For 10 crystals that contain oxygen, the band gaps were computed with PBE+D3 in CP2K, and the results appear in the table. All crystal structures had been relaxed beforehand using LDA. The mean atomic mass in the table was not a result of the calculations. It followed directly from the chemical formula.

| crystal | structure | mean atomic mass (u) | band gap (eV) |
|---|---|---|---|
| SiO2 | P4_32_12 | 20 | 5.7 |
| LaAlO3 | R-3c | 43 | 3.9 |
| Ba3NaSbO6 | R-3c | 59 | 3.2 |
| AlInO3 | R32 | 38 | 2.7 |
| Ba6Na2BiSbO12 | R-3 | 63 | 2.4 |
| AlGaIn2O6 | R3 | 42 | 2.3 |
| MgGaInO4 | R3m | 39 | 2.3 |
| Ba3NaBiO6 | R-3c | 67 | 2.3 |
| MgZn2CdO4 | Pm | 41 | 0.8 |
| Ag2SiTeO6 | R3 | 47 | 0.5 |

The mean atomic masses did not follow the band gaps in any evident way. Among these crystals, SiO2 had the largest band gap, at 5.7 eV, and Ag2SiTeO6 the smallest, at 0.5 eV.

It should be kept in mind that such calculations could not settle whether all of these crystals were makeable, as some existed only on paper.